**Mean nearest-neighbour distance and surface energy across films that contain palladium**

I ran EAM calculations in LAMMPS for 13 films that contain palladium. The table gives their mean nearest-neighbour distance and surface energy.

| crystal | crystal structure | film | mean nearest-neighbour distance (Å) | surface energy (J/m²) |
|---|---|---|---|---|
| Fe3Co2Pd(100) | Cmmm | 6.0 Å | 2.454 | 1.65 |
| Fe2CoPd(110) | P4/mmm | 5.7 Å | 2.472 | 1.74 |
| CoNi2Pd(010) | C2/m | 7.8 Å | 2.490 | 1.92 |
| FeCoPd(110) | I4mm | 7.8 Å | 2.491 | 1.79 |
| Fe3Co3NiPd2(10-10) | P31m | 11.5 Å | 2.495 | 1.90 |
| CoPd(11-20) | R-3m | 6.7 Å | 2.547 | 1.90 |
| Fe3Pd2Pt(110) | P4/mmm | 3.8 Å | 2.554 | 2.06 |
| CoNiPdPt(110) | P4mm | 7.5 Å | 2.568 | 2.11 |
| PdPt(100) | C2/m | 4.6 Å | 2.631 | 1.92 |
| Pd2Pt3(10-11) | R-3m | 7.1 Å | 2.644 | 2.19 |
| TaPd3(100) | I4/mmm | 7.9 Å | 2.689 | 1.63 |
| AuPd(100) | P4/nmm | 7.2 Å | 2.695 | 1.43 |
| AgPd3(100) | I4/mmm | 5.8 Å | 2.715 | 1.43 |

For the 4 crystals that contain platinum, I get a mean surface energy of 2.07 J/m². The remaining ones give 1.71 J/m². Surface energy and mean nearest-neighbour distance don't seem to be related here in any clear way.